Below are the calculated maximum shift of a host atom and outward shift of the neighbours of 12 gallium vacancies in crystals that contain nitrogen. All values were obtained with PBE in VASP.

| crystal | crystal structure | defect | max. shift of a host atom (Å) | mean outward shift of neighbours (Å) |
|---|---|---|---|---|
| ScAlGa2N4 | R3m | Ga vacancy (site 2 of 2), +0.8% biaxial strain in the (0001) plane, cell of 31 atoms | 0.122 | 0.11 |
| YScGaN3 | P3m1 | Ga vacancy, −3% biaxial strain in the (0001) plane, cell of 23 atoms | 0.141 | 0.12 |
| ScAlGaN3 | Imm2 | Ga vacancy, cell of 29 atoms | 0.172 | 0.12 |
| Al2Ga4PN5 | P3m1 | Ga vacancy (site 2 of 4), cell of 35 atoms | 0.351 | 0.16 |
| AlGaInN3 | Cm | Ga vacancy (site 2 of 2), cell of 35 atoms | 0.273 | 0.22 |
| Al2Ga3InN6 | P3m1 | Ga vacancy (site 2 of 3), cell of 35 atoms | 0.266 | 0.25 |
| AlGa4InN6 | P3m1 | Ga vacancy (site 2 of 4), cell of 35 atoms | 0.264 | 0.25 |
| Al2GaInN4 | P-42m | Ga vacancy, cell of 31 atoms | 0.291 | 0.28 |
| AlGa2In3N6 | Cm | Ga vacancy (site 1 of 2), cell of 35 atoms | 0.310 | 0.29 |
| Al2Ga3In3N8 | P3m1 | Ga vacancy (site 3 of 3), cell of 47 atoms | 0.405 | 0.36 |
| GaIn2N3 | P3m1 | Ga vacancy (site 1 of 2), cell of 35 atoms | 0.582 | 0.52 |
| Ga4In2As3N3 | P3m1 | Ga vacancy (site 4 of 4), cell of 35 atoms | 0.759 | 0.75 |

Where the outward shift of the neighbours is larger, the maximum shift of a host atom is usually larger as well. The tendency does not hold for the Ga vacancy in Al2Ga3InN6 and the Ga vacancy in Al2Ga4PN5. Although the Ga vacancy in Al2Ga3InN6 has the larger outward shift of the neighbours, 0.25 Å compared with 0.16 Å, its maximum shift of a host atom of 0.266 Å is smaller than the 0.351 Å of the Ga vacancy in Al2Ga4PN5. The Ga vacancy in Ga4In2As3N3 shows the largest maximum shift of a host atom, 0.759 Å, while the Ga vacancy in ScAlGa2N4 shows the smallest maximum shift of a host atom, 0.122 Å.